**Table of formation energy, shear modulus, volume per atom and transverse speed of sound for crystals of two elements**

The table lists 6 crystals of two elements. For each, it gives the formation energy, shear modulus, volume per atom and transverse speed of sound. All values were calculated with AM05 in VASP 6.6.1.

```
crystal,formation energy (eV/atom),shear modulus (GPa),volume per atom (Å³),transverse speed of sound (km/s)
NaBr (NiAs type),-1.5319,8.8,27.698,1.692
NaBr (rock salt),-1.5862,11.3,26.993,1.894
NaPt2 (cubic Laves),-0.2561,77.9,17.378,2.433
NbMo (CsCl type),-0.1272,90.0,16.230,3.051
NbW3 (Fm-3m),-0.0728,129.0,15.979,2.776
InIr3 (Cu3Au type),0.1539,98.6,15.178,2.283
```

- The top value of the transverse speed of sound belongs to NbMo: 3.051 km/s. The bottom value belongs to NaBr (NiAs type): 1.692 km/s.
- The shear modulus and the transverse speed of sound tend to rise together. A higher shear modulus usually comes with a higher transverse speed of sound. Some crystals may not follow.
- An exception is NbW3 compared with NbMo. Its shear modulus is higher: 129.0 GPa versus 90.0 GPa. Its transverse speed of sound is lower: 2.776 km/s versus 3.051 km/s.
- 3 of the crystals contain sodium. Their mean transverse speed of sound is 2.006 km/s. For the others it is 2.703 km/s.